## Crystals with the zinc-blende structure: linear thermal expansion coefficient at 300 K and volume per atom

For 11 crystals with the zinc-blende structure, the linear thermal expansion coefficient at 300 K and volume per atom were calculated with VASP at the PBE level and are given in the table.

```
crystal  linear thermal expansion at 300 K (×10⁻⁶/K)  volume per atom (Å³)
InAs                                               6                 29.65
ZnTe                                              10                 29.51
InP                                                6                 26.45
CdS                                                6                 26.09
ZnSe                                               9                 23.63
AlP                                                4                 20.86
BeS                                                6                 14.49
BAs                                                4                 13.97
ZnO                                                5                 12.40
AlN                                                3                 10.66
SiC                                                3                 10.50
```

For most crystals in the table, a larger linear thermal expansion coefficient at 300 K corresponds to a larger volume per atom. One exception is ZnSe. Its linear thermal expansion coefficient at 300 K is larger than that of InAs (9 ×10⁻⁶/K against 6 ×10⁻⁶/K), but its volume per atom, 23.63 Å³, is smaller than that of InAs, 29.65 Å³. Of all crystals in the table, InAs has the largest volume per atom, at 29.65 Å³. SiC has the smallest, at 10.50 Å³.